All values in the table below are results of calculations with LDA in CP2K. They give the substitution energy, density of states near the Fermi level and change in volume per atom of 9 point defects in crystals that contain arsenic.

| crystal | crystal structure | defect | substitution energy (eV) | DOS within 0.4 eV of the Fermi level (states/eV per atom) | change in volume (%) |
|---|---|---|---|---|---|
| CuAsS | Pnma | Br-doped, cell of 24 atoms | 0.7 | 0.2 | 2.9 |
| AlGaBiAs | R3m | Pb-doped, cell of 28 atoms | 1.3 | 0.1 | 2.4 |
| Sb2AsS2 | C2/m | Te-doped, cell of 30 atoms | 0.1 | 0.1 | 1.0 |
| GaIn2SbAs2 | P3m1 | Mg-doped, cell of 24 atoms | −0.4 | 0.1 | 0.5 |
| InAs | rock salt | Ge-doped, cell of 32 atoms | 0.6 | 0.5 | 0.1 |
| Y2AsBr3 | P4/mmm | Se-doped, cell of 24 atoms | −1.8 | 0.2 | −0.1 |
| Ga3Sb2As | P3m1 | Zn-doped, cell of 24 atoms | 0.3 | 0.1 | −0.8 |
| As4P | Cm | Si-doped, cell of 30 atoms | 0.2 | 0.2 | −1.1 |
| In3AsPN | P3m1 | C-doped, cell of 24 atoms | 2.6 | 0.1 | −4.0 |

The highest substitution energy in the table belongs to C-doped In3AsPN, with 2.6 eV, and the lowest to Se-doped Y2AsBr3, with −1.8 eV. A relation between the substitution energy and the density of states near the Fermi level is not apparent from these data. Each defect is neutral, and its energy is computed for atoms exchanged with the pure elements.